Calculations with LDA in SIESTA 5.4.2 supply the Young's modulus, lattice parameter a and elastic constant C11 of the 8 crystals of space group R3m that contain bromine gathered in the following table.

```
crystal    Young's modulus (GPa)  a (Å)  C11 (GPa)
Hf2BrN2Cl                  72.79   3.54      198.1
Zr2BrN2Cl                  71.00   3.59      189.1
Zn2PBr                     45.79   3.94      107.0
Zn2AsBr                    39.16   4.08       88.6
Zn2SbBr                    29.26   4.36       68.8
Mg2PBr                     28.96   4.25       68.8
Mg2AsBr                    25.27   4.37       61.7
Zn2BiBr                    20.58   4.48       58.0
```

Across the table, the lattice parameter a is largest for Zn2BiBr (4.48 Å) and smallest for Hf2BrN2Cl (3.54 Å). A higher elastic constant C11 is, for the most part, accompanied by a smaller lattice parameter a.